For 13 crystals that contain zirconium, the volume per atom, density and formation energy were calculated with SevenNet-0 using SevenNet, and the values are given below. It should be kept in mind that the mean atomic mass is given by the formula alone.

```
crystal      structure  volume per atom (Å³)  density (g/cm³)  formation energy (eV/atom)  mean atomic mass (u)
ZrSiO4          P4/nbm                  10.0              5.1                     -2.9868                    31
ZrTiVN3          P-3m1                  10.3              6.3                     -1.4189                    39
Zr2HfO6           Immm                  11.2              7.5                     -3.3766                    51
Zr2TiN3         I4/mmm                  11.5              6.6                     -1.7041                    45
ZrTi2PbO6       P4/mmm                  12.0              6.8                     -2.4478                    49
Zr2TiSnO8        I-4m2                  13.2              5.0                     -2.7123                    40
Mg3ZrHf2O9      P4/mmm                  13.7              5.4                     -2.5772                    44
ZrHfTiPb3O9         Cm                  14.2              8.4                     -2.4662                    72
BaZrTiSnO6        P4mm                  14.6              5.6                     -2.7584                    49
ZrHfPb2O6         P4mm                  14.9              8.7                     -2.5307                    78
SrZrRu6Si4      P6/mmm                  16.2              7.7                     -0.5235                    75
Zr4Cu4HgGe        Cmmm                  17.3              8.5                     -0.3054                    89
LuZrHf2           Pmm2                  24.0             10.8                      0.0602                   156
```

The volume per atom ranges from 10.0 Å³ for ZrSiO4 to 24.0 Å³ for LuZrHf2. Where the volume per atom is larger, the mean atomic mass is mostly higher too. One exception is given by Mg3ZrHf2O9, whose volume per atom (13.7 Å³) is larger than that of Zr2HfO6 (11.2 Å³) while its mean atomic mass (44 u) is lower than that of Zr2HfO6 (51 u).